For 9 point defects in crystals that contain silver, the defect formation energy and maximum shift of a host atom were calculated with PET-OMAD-S using UPET 0.3.1. The results are collected in the following table.

| crystal | crystal structure | defect | defect formation energy (eV) | max. shift of a host atom (Å) |
|---|---|---|---|---|
| LaAg2 | cubic Laves | Ag interstitial, cell of 25 atoms | 1.966 | 0.9 |
| Ag3As | P6_3/mmc | Ag interstitial, cell of 25 atoms | 1.464 | 0.7 |
| Al9CuAgIr | P4mm | C interstitial, cell of 25 atoms | 0.876 | 0.5 |
| Ag2O | Pn-3m | Ag vacancy, cell of 47 atoms | 0.293 | 0.3 |
| Sc2TiAgN4 | P-6m2 | Ti-on-Ag antisite, cell of 32 atoms | −7.583 | 0.2 |
| Nb3Ag | P2/m | Ag vacancy, cell of 31 atoms | 2.293 | 0.1 |
| CdAg3 | P6_3/mmc | Ag vacancy, cell of 23 atoms | 0.814 | 0.1 |
| AgSnSe2 | R-3m | Se-on-Sn antisite, cell of 28 atoms | 1.380 | 0.1 |
| Ag | R-3m | Ag vacancy (site 2 of 2), cell of 26 atoms | 0.989 | 0.0 |

Of the crystals in the table, the Ag interstitial in LaAg2 has the largest maximum shift of a host atom at 0.9 Å, and the Ag vacancy in Ag the smallest at 0.0 Å. For the crystals listed, the maximum shift of a host atom gives no reliable indication of the defect formation energy.

All defects are treated as neutral, and their energies refer to atoms exchanged with the pure elements.